# Films that contain boron and their calculated mean nearest-neighbour distance and surface energy

We list 10 films that contain boron in the table below. Each row shows the mean nearest-neighbour distance and surface energy of one crystal. These values were computed with SevenNet-l3i5 in SevenNet 0.13.0.

```json
[
  {"crystal": "CrB4(110)", "crystal structure": "Immm", "film": "7.3 Å", "mean nearest-neighbour distance (Å)": 1.77, "surface energy (J/m²)": 2.39},
  {"crystal": "Ca3BN3(110)", "crystal structure": "P4/mmm", "film": "12.6 Å", "mean nearest-neighbour distance (Å)": 1.90, "surface energy (J/m²)": 0.53},
  {"crystal": "FeCoB2(010)", "crystal structure": "Amm2", "film": "4.3 Å", "mean nearest-neighbour distance (Å)": 1.96, "surface energy (J/m²)": 2.98},
  {"crystal": "NbMoB4(11-20)", "crystal structure": "P6/mmm", "film": "7.7 Å", "mean nearest-neighbour distance (Å)": 1.97, "surface energy (J/m²)": 1.68},
  {"crystal": "FeNi3B2(110)", "crystal structure": "Fmm2", "film": "7.3 Å", "mean nearest-neighbour distance (Å)": 2.01, "surface energy (J/m²)": 2.46},
  {"crystal": "NiMo2B2(010)", "crystal structure": "Immm", "film": "9.0 Å", "mean nearest-neighbour distance (Å)": 2.04, "surface energy (J/m²)": 3.07},
  {"crystal": "Co2B(101)", "crystal structure": "I4/mcm", "film": "6.4 Å", "mean nearest-neighbour distance (Å)": 2.07, "surface energy (J/m²)": 2.59},
  {"crystal": "AlBAs2(11-20)", "crystal structure": "R3m", "film": "5.5 Å", "mean nearest-neighbour distance (Å)": 2.10, "surface energy (J/m²)": 0.39},
  {"crystal": "TaNbB2(010)", "crystal structure": "Amm2", "film": "6.5 Å", "mean nearest-neighbour distance (Å)": 2.13, "surface energy (J/m²)": 3.57},
  {"crystal": "Al2B2SbAs3(010)", "crystal structure": "Cm", "film": "3.7 Å", "mean nearest-neighbour distance (Å)": 2.16, "surface energy (J/m²)": 0.47}
]
```

Among these crystals, the mean nearest-neighbour distance is largest for Al2B2SbAs3(010) (2.16 Å). It is smallest for CrB4(110) (1.77 Å). Knowing the mean nearest-neighbour distance of a crystal here says little about its surface energy. In mean nearest-neighbour distance, FeCoB2(010) and NbMoB4(11-20) hardly differ (1.96 Å and 1.97 Å). In surface energy they differ clearly (2.98 J/m² and 1.68 J/m²).